Computed formation energy, mean nearest-neighbour distance and density for crystals that contain zinc

For 15 crystals that contain zinc, I ran MACE-MPA-0 calculations in MACE and collected the formation energy, mean nearest-neighbour distance and density in the table below. The mean atomic mass is given by the composition, so it does not come out of the calculations.

```
crystal            formation energy (eV/atom)  mean nearest-neighbour distance (Å)  density (g/cm³)  mean atomic mass (u)
MgHf2ZnO6 (R3)                        -3.0470                                 2.05              7.6                 54.27
BaZnSeO (Pm)                          -1.7096                                 2.28              5.3                 74.42
MgZn6CdO8 (Imm2)                      -1.6288                                 1.99              5.0                 41.06
ZnSn2PbO6 (R3)                        -1.5496                                 2.13              7.7                 60.60
MgZn3Cd4O8 (P1)                       -1.4899                                 2.05              5.7                 49.88
ZnCd2O3 (Immm)                        -1.2062                                 2.25              7.5                 56.37
Zn4SeS3 (P-43m)                       -0.7846                                 2.38              4.3                 54.58
Zn4SiS6 (Cc)                          -0.7123                                 2.26              3.6                 43.81
Zn5SeS4 (Immm)                        -0.4815                                 2.53              5.2                 53.41
Mg2ZnAu3 (R-3m)                       -0.3565                                 2.76             10.4                117.48
CaLa2HfZn4 (R-3m)                     -0.2167                                 3.02              6.6                 94.74
Mn3Zn2Al (P4/mmm)                     -0.0886                                 2.62              6.6                 53.76
Zn3Au (P-6m2)                         -0.0696                                 2.70             10.3                 98.28
ZnFe6Ge (P2/m)                         0.0677                                 2.49              7.9                 59.13
ZnSiPb (P6_3/mmc)                      0.4827                                 2.95              7.5                100.22
```

Of all entries, Mg2ZnAu3 has the highest density (10.4 g/cm³), while the density of Zn4SiS6 is lowest (3.6 g/cm³). There is a tendency for the mean atomic mass to be higher where the density is higher. An exception to this is MgHf2ZnO6 compared with BaZnSeO. Its density is higher (7.6 g/cm³ against 5.3 g/cm³), and still its mean atomic mass (54.27 u) is lower than that of BaZnSeO (74.42 u). Density is mean atomic mass divided by volume per atom. For BaZnSeO the mean atomic mass is higher than for MgHf2ZnO6, but the volume per atom is 23.3 Å³ against 11.9 Å³, and that is enough to make BaZnSeO the less dense crystal. Compare MgHf2ZnO6 and ZnSiPb: almost equal in density (7.6 g/cm³ vs. 7.5 g/cm³), yet the mean atomic mass differs clearly (54.27 u vs. 100.22 u). The mean density is 4.4 g/cm³ among the 3 crystals that contain sulfur and 7.3 g/cm³ among the others.